# Data on crystals that contain boron: longitudinal speed of sound and formation energy

For 11 crystals that contain boron, the longitudinal speed of sound and formation energy were calculated with PET-OMAD-S using UPET, and the results are given below.

```
crystal        structure  longitudinal speed of sound (km/s)  formation energy (eV/atom)
InB2SbP2            P3m1                               5.596                       0.211
In2B3As5            Imm2                               5.216                       0.139
B12Bi2SbAs3P6         Pm                               6.947                       0.033
Al2B4Sb2AsP3          Cm                               6.602                       0.005
Mo2BAs             P-6m2                               6.855                      −0.225
ZrAl2B6             R-3m                               9.544                      −0.337
Nb6BC3              Amm2                               7.228                      −0.392
V2W2B3C               Cm                               7.080                      −0.499
AlGa2BN4              Cm                               7.735                      −0.788
Sc2ZrB6             R-3m                               9.897                      −0.972
YScB4N6               Cm                               8.794                      −1.304
```

A higher formation energy is, as a rule, accompanied by a lower longitudinal speed of sound. The tendency does not hold for ZrAl2B6 and V2W2B3C. Although the formation energy of ZrAl2B6, −0.337 eV/atom, is higher than that of V2W2B3C, −0.499 eV/atom, its longitudinal speed of sound of 9.544 km/s is higher than the 7.080 km/s of V2W2B3C. The highest formation energy in the table belongs to InB2SbP2, at 0.211 eV/atom, and the lowest to YScB4N6, at −1.304 eV/atom. These results do not establish that every listed crystal can be synthesized. Some are known only from calculations.